This table holds calculated electron affinity, band gap and ionisation energy for 15 films that contain oxygen. The method is PBE, and the program is SIESTA. Structures were relaxed beforehand with PBEsol.

<table>
<tr><th>crystal</th><th>crystal structure</th><th>film</th><th>electron affinity (eV)</th><th>band gap (eV)</th><th>ionisation energy (eV)</th></tr>
<tr><td>VCrO4(110)</td><td>Cmcm</td><td>4.6 Å</td><td>6.16</td><td>0.42</td><td>6.6</td></tr>
<tr><td>Sc2O3(100)</td><td>C2/m</td><td>4.3 Å</td><td>1.91</td><td>3.73</td><td>5.6</td></tr>
<tr><td>YZnPO(11-20)</td><td>R-3m</td><td>7.7 Å</td><td>2.48</td><td>1.50</td><td>4.0</td></tr>
<tr><td>TaNbO5(010)</td><td>P2_1/m</td><td>9.6 Å</td><td>4.04</td><td>1.95</td><td>6.0</td></tr>
<tr><td>BaSrHf2O6(100)</td><td>I-42m</td><td>5.8 Å</td><td>0.60</td><td>3.96</td><td>4.6</td></tr>
<tr><td>MgTa2O6(001)</td><td>P4_2/mnm</td><td>18.4 Å</td><td>4.60</td><td>2.70</td><td>7.3</td></tr>
<tr><td>NaNbO3(10-11)</td><td>R-3</td><td>13.3 Å</td><td>2.39</td><td>3.80</td><td>6.2</td></tr>
<tr><td>LiTaO3(11-20)</td><td>R3c</td><td>7.7 Å</td><td>3.86</td><td>3.05</td><td>6.9</td></tr>
<tr><td>ScTaO4(001)</td><td>C2/m</td><td>6.5 Å</td><td>2.62</td><td>3.86</td><td>6.5</td></tr>
<tr><td>WO3(100)</td><td>P4/ncc</td><td>7.9 Å</td><td>6.73</td><td>1.62</td><td>8.3</td></tr>
<tr><td>La2O3(0001)</td><td>P-3m1</td><td>18.1 Å</td><td>1.36</td><td>3.98</td><td>5.3</td></tr>
<tr><td>YNbO4(010)</td><td>P2/c</td><td>10.8 Å</td><td>3.64</td><td>3.13</td><td>6.8</td></tr>
<tr><td>AlAuO2(11-20)</td><td>R-3m</td><td>8.7 Å</td><td>3.82</td><td>0.74</td><td>4.6</td></tr>
<tr><td>SrMoSnO6(11-20)</td><td>P312</td><td>5.3 Å</td><td>5.39</td><td>1.57</td><td>7.0</td></tr>
<tr><td>NbVO5(010)</td><td>Cm</td><td>3.7 Å</td><td>4.38</td><td>2.18</td><td>6.6</td></tr>
</table>

The largest electron affinity belongs to WO3(100) (6.73 eV), the smallest to BaSrHf2O6(100) (0.60 eV). Crystals with a larger electron affinity mostly have a higher ionisation energy as well. Against this tendency, the electron affinity of AlAuO2(11-20) exceeds that of NaNbO3(10-11) (3.82 eV against 2.39 eV), while its ionisation energy is lower: 4.6 eV against 6.2 eV. YZnPO(11-20) likewise runs against the trend. Its electron affinity of 2.48 eV is larger than the 1.36 eV of La2O3(0001), while its ionisation energy of 4.0 eV is lower than the 5.3 eV of La2O3(0001). Electron affinity barely separates LiTaO3(11-20) from AlAuO2(11-20) (3.86 eV, 3.82 eV). Ionisation energy does: 6.9 eV against 4.6 eV.